Here we have 17 crystals that contain scandium, and for each one the table lists the elastic constant C13, elastic constant C11 and elastic constant C12, all calculated with rigid-ion Morse in LAMMPS.

| crystal | structure | C13 (GPa) | C11 (GPa) | C12 (GPa) |
|---|---|---|---|---|
| Sc2ZnSnO6 | P-6m2 | 94.8 | 108.75 | 322 |
| Sc2CoSnO6 | P-6m2 | 91.5 | 103.01 | 317 |
| Sc2ZnO4 | R3m | 91.1 | 276.87 | 205 |
| MgSc2O4 | R3m | 86.2 | 264.66 | 198 |
| GdScO3 | P-3m1 | 89.5 | 180.67 | 180 |
| Sc4Zr3O12 | R-3 | 172.2 | 387.51 | 170 |
| ScFeO3 | R32 | 156.3 | 360.63 | 162 |
| ScZnAlO4 | R3m | 151.2 | 295.14 | 162 |
| Sc4Zr2TiO12 | R-3 | 157.1 | 388.78 | 161 |
| Sc4ZrTi2O12 | R-3 | 151.8 | 382.33 | 160 |
| ScAlO3 | R-3 | 152.0 | 406.36 | 159 |
| Sc2O3 | R-3c | 146.9 | 339.54 | 150 |
| CaSc2ZrO6 | R3 | 122.1 | 295.75 | 141 |
| Sc2O3 | R-3 | 90.0 | 343.43 | 133 |
| Mg4ScAlO7 | P6_3/mmc | 101.3 | 220.90 | 132 |
| Mg2Sc3AlO8 | R-3m | 109.0 | 272.82 | 125 |
| LiScO2 | P4_12_12 | 67.2 | 85.84 | 75 |

Nothing in the table has an elastic constant C13 above that of Sc4Zr3O12, 172.2 GPa, or below that of LiScO2, 67.2 GPa. On the whole, elastic constant C13 and elastic constant C11 go up together, in the sense that crystals whose elastic constant C13 is higher mostly have a higher elastic constant C11. One exception is Mg2Sc3AlO8 against Sc2O3 (R-3): Mg2Sc3AlO8 has the higher elastic constant C13 (109.0 GPa against 90.0 GPa), yet its elastic constant C11 is lower, 272.82 GPa against 343.43 GPa. Next, Sc2CoSnO6 and MgSc2O4 give us one more exception. Even though Sc2CoSnO6 has the higher elastic constant C13 (91.5 GPa, compared with 86.2 GPa for MgSc2O4), the elastic constant C11 of Sc2CoSnO6 is lower, at 103.01 GPa against 264.66 GPa. In elastic constant C13, Sc2CoSnO6 and Sc2ZnO4 are almost level, 91.5 GPa against 91.1 GPa. In elastic constant C11 they are clearly apart, 103.01 GPa against 276.87 GPa.